This table records the density, effective electron mass, band gap and formation energy calculated for 11 crystals that contain selenium. VASP was used with r2SCAN throughout.

```
crystal               density (g/cm³)  electron mass (mₑ)  band gap (eV)  formation energy (eV/atom)
SrAl2B2Se7 (R32)                 3.17               0.792           2.29                     -0.7522
LiAlSe2 (Pna2_1)                 3.43               0.284           3.85                     -1.2783
Li2AlGaSe4 (I-4)                 3.81               0.314           3.15                     -1.1722
Mg3Zn5Se8 (Pm)                   4.45               0.162           2.32                     -1.0680
Cd5SnSeS5 (Cm)                   4.84               0.371           1.53                     -0.6810
VCu3Se3S (R3m)                   5.01               1.664           1.00                     -0.6197
BiSbSe4 (Cmcm)                   5.12               0.968           0.50                     -0.0827
GaAgSeS (I2_12_12_1)             5.20               0.139           1.22                     -0.5852
Cd5TeSe4 (I-4m2)                 5.55               0.088           0.88                     -0.7064
Rb2Pt3Se4 (Fmmm)                 7.09               0.679           1.25                     -0.8009
Fe2TeSe3 (Pm)                    7.47               1.840           0.46                     -0.2223
```

In most cases, a higher formation energy went with a smaller band gap. The tendency did not hold for GaAgSeS and Cd5TeSe4. GaAgSeS had a formation energy of -0.5852 eV/atom and a band gap of 1.22 eV, while Cd5TeSe4 had -0.7064 eV/atom and 0.88 eV, so the higher formation energy came with the larger band gap.

No crystal in the table had a formation energy above that of BiSbSe4, which was -0.0827 eV/atom, or below that of LiAlSe2, which was -1.2783 eV/atom. A mean formation energy of -1.0676 eV/atom was found for the 3 crystals that contain aluminium, compared with -0.5958 eV/atom for the remaining ones.